# Computed transverse speed of sound and elastic constant C44 for crystals of space group R-3m

The table lists 16 crystals of space group R-3m with their transverse speed of sound and elastic constant C44. All values were calculated with PET-OMat-S in UPET 0.3.1.

```
crystal	transverse speed of sound (km/s)	C44 (GPa)
Ta4VC5	3.779	214
RuMoN2	3.239	138
Ta2Nb2WP5	2.497	99
Co3Rh	3.266	88
AlCoNi2	3.185	72
FeNi2Pt	2.578	67
Hf5GeN8	2.662	42
FeNiAs4	2.167	39
SnPbSe2	1.819	38
Pb2TeSe	1.550	32
Fe2PI	2.485	31
NbMn	1.796	29
InBiTe2	1.425	25
LiYS2	2.897	18
LiVTe2	1.565	14
HgPSe2	1.367	9
```

Ta4VC5 has the highest transverse speed of sound in the table, 3.779 km/s. HgPSe2 has the lowest, 1.367 km/s. As a tendency, the transverse speed of sound is higher in crystals whose elastic constant C44 is higher. Compare FeNiAs4 with LiYS2. The elastic constant C44 is 39 GPa for FeNiAs4 and 18 GPa for LiYS2. The transverse speed of sound is 2.167 km/s for FeNiAs4 and 2.897 km/s for LiYS2, so it is lower for the crystal with the higher elastic constant C44. Of the crystals in the table, 3 contain tellurium. They average 1.513 km/s in transverse speed of sound. The remaining crystals average 2.595 km/s.